Calculated distance to the site's neighbours, substitution energy, maximum atomic spin moment and maximum gap near the Fermi level for point defects in crystals that contain sulfur

All 8 point defects in crystals that contain sulfur in the table were run with r2SCAN+D3(BJ) in VASP, and the columns give distance to the site's neighbours, substitution energy, maximum atomic spin moment and maximum gap near the Fermi level.

```
crystal    crystal structure                      defect  mean distance to neighbours (Å)  substitution energy (eV)  max. spin moment of an atom (μB)  max. gap near the Fermi level (eV)
W2Se3S                  P3m1  Bi-doped, cell of 24 atoms                            2.693                       5.3                             0.224                                 0.3
PtSnSe2S2               P2/m  Nb-doped, cell of 24 atoms                            2.594                      -0.9                             0.650                                 0.3
WMo3Se4S4                R3m  Br-doped, cell of 24 atoms                            2.654                       1.2                             0.288                                 0.4
WMoS4                  P-6m2  Sb-doped, cell of 24 atoms                            2.523                       5.7                             0.218                                 0.4
HfSnS4                  P3m1   P-doped, cell of 24 atoms                            2.568                       3.1                             0.263                                 0.7
BiSI                    Pnma  Te-doped, cell of 24 atoms                            3.118                       1.8                             0.448                                 1.1
Ga3InS4                 P3m1   P-doped, cell of 32 atoms                            2.306                       1.9                             0.187                                 1.1
SbSI                    Pnma  Si-doped, cell of 24 atoms                            2.181                       0.7                             0.267                                 1.2
```

There is a tendency for maximum atomic spin moment and substitution energy to move in opposite directions: where the maximum atomic spin moment is larger, the substitution energy is usually lower. Bi-doped W2Se3S goes against this: its maximum atomic spin moment is larger than that of P-doped Ga3InS4 (0.224 μB against 0.187 μB), yet its substitution energy is higher, 5.3 eV against 1.9 eV. For P-doped Ga3InS4 the maximum atomic spin moment is 0.187 μB, the smallest in the set, whereas Nb-doped PtSnSe2S2 reaches 0.650 μB, the largest.

Defect energies are for the neutral state, taking the pure elements as the source and sink of atoms.